This table lists the surface energy, net spin moment per atom and mean nearest-neighbour distance of 10 films with (001) faces. We calculate all values with PBEsol in the unnamed code.

| crystal | crystal structure | film | surface energy (J/m²) | net moment per atom (μB) | mean nearest-neighbour distance (Å) |
|---|---|---|---|---|---|
| Ba2CuP2O8(001) | C2/m | 19.8 Å | 0.330 | 0.077 | 1.74 |
| Sr2VO4(001) | I4/mmm | 6.3 Å | 0.690 | 0.111 | 2.12 |
| NbNiO4(001) | P2/c | 9.9 Å | 1.090 | 0.167 | 1.86 |
| LiCu2F5(001) | Cmcm | 14.6 Å | 0.299 | 0.250 | 1.90 |
| NbMnSi2(001) | P2_1 | 9.5 Å | 2.285 | 0.260 | 2.38 |
| NiPd(001) | C2/m | 8.6 Å | 2.080 | 0.532 | 2.49 |
| Ni2Pt(001) | Immm | 3.9 Å | 2.357 | 0.695 | 2.41 |
| VCr2As2I2(001) | C2/m | 18.4 Å | 0.104 | 1.264 | 2.55 |
| GdGaO3(001) | C2/m | 17.3 Å | 1.819 | 1.400 | 1.95 |
| FeNi(001) | Pmma | 12.9 Å | 2.431 | 1.621 | 2.44 |

A larger mean nearest-neighbour distance generally goes with a larger net spin moment per atom in this table. NiPd(001) breaks the pattern relative to GdGaO3(001). Its mean nearest-neighbour distance is larger (2.49 Å against 1.95 Å), while its net spin moment per atom is smaller (0.532 μB against 1.400 μB).

Ba2CuP2O8(001) shows the smallest mean nearest-neighbour distance (1.74 Å), while VCr2As2I2(001) shows the largest (2.55 Å). Ni2Pt(001) and FeNi(001) have nearly the same mean nearest-neighbour distance (2.41 Å and 2.44 Å) but clearly different net spin moments per atom (0.695 μB and 1.621 μB).